## Minimum direct gaps of crystals that contain oxygen

We calculated the minimum direct gaps of 7 crystals that contain oxygen with mBJ, using VASP 6.6.1, and collected the results in the table. The crystal structures were relaxed beforehand with another method, r2SCAN. Unlike the other columns, the mean atomic mass comes from the chemical formula, not from the calculations.

```
crystal    structure  mean atomic mass (u)  minimum direct gap (eV)
NaHf2BiO6       P4mm                    68                      4.2
Hf3GeO8         Pmmm                    61                      3.4
InHO2         Pmn2_1                    37                      3.9
YScO3           R-3c                    36                      5.2
Mg2Zn5O7         R3m                    35                      2.8
CdCO3           R-3c                    34                      6.3
NaNbO3        P4/mbm                    33                      2.8
```

The minimum direct gap does not follow the mean atomic mass in any clear way here.